Computed density and minimum direct gap for crystals that contain selenium

For 16 crystals that contain selenium, the density and minimum direct gap were calculated with r2SCAN in the unnamed plane-wave code. The results are given in the following table.

| crystal | structure | density (g/cm³) | minimum direct gap (eV) |
|---|---|---|---|
| HfSe2 | P4_2/nmc | 7.83 | 0.59 |
| ScPbSe2I | I-4m2 | 5.12 | 1.47 |
| Zn2CdSe3 | Imm2 | 5.40 | 1.46 |
| MoSe3O12 | P4 | 4.12 | 0.42 |
| Sc2Ge3Te3Se3 | C2/m | 5.40 | 0.65 |
| Zn4Se3S | P-6m2 | 4.81 | 1.07 |
| Mg4Se3S5 | P1 | 3.10 | 0.76 |
| Zn2HgSe3 | P1 | 6.98 | 0.90 |
| In2Cu2SeS3 | C2 | 5.02 | 0.29 |
| NaLuSe2 | R-3m | 6.02 | 3.40 |
| BaSe2 | C2/c | 4.85 | 1.14 |
| ZnSe | zinc blende | 5.27 | 1.87 |
| ScSnSe2I | I-4m2 | 4.45 | 0.82 |
| CuSeCN | P6_3mc | 3.58 | 2.16 |
| HfZnCu2Se4 | I-4 | 6.21 | 1.60 |
| Sr3SiSe | P3m1 | 3.55 | 0.88 |

The density ranges from 3.10 g/cm³ for Mg4Se3S5 to 7.83 g/cm³ for HfSe2. Within this set of crystals, the density shows no evident dependence on the minimum direct gap.